## Crystals of space group Pm compared by volume per atom, net spin moment per atom and lattice parameter b

Calculated with PBE in Quantum ESPRESSO, the volume per atom, net spin moment per atom and lattice parameter b of 6 crystals of space group Pm are collected in the table below.

```
crystal,volume per atom (Å³),net moment per atom (μB),b (Å)
TaNbV2O8,11.27,0.33,3.0324
CrFeCoMo3B4,10.03,0.22,3.1454
ZnCd2CuO4,14.27,0.13,3.4614
NaLiMn2S4,22.00,1.00,3.8882
NaLiMn2Se4,23.86,1.00,4.0310
NaLiMn2Te4,29.97,1.01,4.3307
```

By and large, net spin moment per atom increases along with volume per atom across these crystals. Compare ZnCd2CuO4 with TaNbV2O8. The volume per atom of ZnCd2CuO4 is larger (14.27 Å³ against 11.27 Å³), yet its net spin moment per atom (0.13 μB) is smaller than that of TaNbV2O8 (0.33 μB). Of all entries, NaLiMn2Te4 has the largest net spin moment per atom at 1.01 μB, while ZnCd2CuO4 has the smallest at 0.13 μB. The 3 crystals that contain sodium have a mean net spin moment per atom of 1.00 μB. The others average 0.23 μB.

As a rule, PBE slightly overestimates volumes, so densities come out slightly low.